In the table, 13 crystals that contain molybdenum appear with their maximum zone-centre phonon frequency without LO shift, transverse speed of sound and shear modulus. Each value was calculated with r2SCAN in the unnamed plane-wave code.

| crystal | structure | max. phonon at Γ, no LO shift (cm⁻¹) | transverse speed of sound (km/s) | shear modulus (GPa) |
|---|---|---|---|---|
| TaMo | CsCl type | 228 | 2.325 | 74.70 |
| NbMo | Cmme | 245 | 2.853 | 76.34 |
| Nb5WMo4 | P4/mmm | 261 | 2.768 | 78.62 |
| TiMo3 | P2/m | 276 | 3.125 | 87.14 |
| TiNbAlMo | F-43m | 334 | 2.913 | 56.82 |
| TiMoGe2 | P4mm | 351 | 3.381 | 88.41 |
| MoSiGe | P4/nmm | 402 | 4.697 | 169.06 |
| WMoSi2Ge2 | P4/mmm | 428 | 4.347 | 177.21 |
| Mo2AsN | P-6m2 | 446 | 3.864 | 135.20 |
| Zr3MoN4 | P-6m2 | 592 | 4.087 | 128.47 |
| TaMo2N3 | P-62m | 602 | 4.102 | 187.14 |
| Zr2MoC2N | P3m1 | 609 | 4.729 | 164.85 |
| WMoC | I-4m2 | 749 | 3.778 | 187.44 |

In this set, the maximum zone-centre phonon frequency without LO shift ranged from 228 cm⁻¹ for TaMo to 749 cm⁻¹ for WMoC. Crystals with a higher maximum zone-centre phonon frequency without LO shift mostly had a higher shear modulus as well, though the tendency was not strict. Comparing Zr3MoN4 with MoSiGe gave a counterexample. The maximum zone-centre phonon frequency without LO shift of Zr3MoN4, 592 cm⁻¹, was higher than that of MoSiGe, 402 cm⁻¹, whereas its shear modulus, 128.47 GPa, was lower than the 169.06 GPa found for MoSiGe. The comparison of TiNbAlMo and NbMo gave a further exception. For TiNbAlMo the maximum zone-centre phonon frequency without LO shift came out higher, at 334 cm⁻¹ against 245 cm⁻¹, and the shear modulus came out lower, at 56.82 GPa against 76.34 GPa. The 4 crystals that contain nitrogen had a mean maximum zone-centre phonon frequency without LO shift of 562 cm⁻¹, against 364 cm⁻¹ for the rest.